Computed density of states near the Fermi level, degree of spin polarisation near the Fermi level and maximum atomic spin moment for a set of crystals of space group Pm-3m that contain nitrogen

This entry collects the density of states near the Fermi level, degree of spin polarisation near the Fermi level and maximum atomic spin moment of 6 crystals of space group Pm-3m that contain nitrogen. The values are results of PBE calculations performed with GPAW. All structures used here were first relaxed with PBEsol. The mean atomic mass given in the table is determined by the composition alone and does not derive from the calculations.

<table>
<tr><th>crystal</th><th>DOS within 0.2 eV of the Fermi level (states/eV per atom)</th><th>degree of spin polarisation (%)</th><th>mean atomic mass (u)</th><th>max. spin moment of an atom (μB)</th></tr>
<tr><td>Ni4N</td><td>1.522</td><td>44.70</td><td>50</td><td>0.658</td></tr>
<tr><td>Fe4N</td><td>1.268</td><td>36.00</td><td>47</td><td>2.918</td></tr>
<tr><td>Mn3PdN</td><td>0.830</td><td>7.14</td><td>57</td><td>2.731</td></tr>
<tr><td>Mn3ZnN</td><td>0.748</td><td>16.00</td><td>49</td><td>1.272</td></tr>
<tr><td>Mn3GaN</td><td>0.637</td><td>27.49</td><td>50</td><td>0.948</td></tr>
<tr><td>Ti3CrN4</td><td>0.382</td><td>6.54</td><td>31</td><td>2.132</td></tr>
</table>

A tendency is apparent: the density of states near the Fermi level is mostly higher in those crystals where the degree of spin polarisation near the Fermi level is higher. The tendency does not hold for Mn3GaN and Mn3PdN. With a degree of spin polarisation near the Fermi level of 27.49 %, Mn3GaN lies above Mn3PdN at 7.14 %, yet the density of states near the Fermi level of Mn3GaN is lower, with 0.637 states/eV per atom against 0.830 states/eV per atom. The values of density of states near the Fermi level lie between 0.382 states/eV per atom, found for Ti3CrN4, and 1.522 states/eV per atom, found for Ni4N.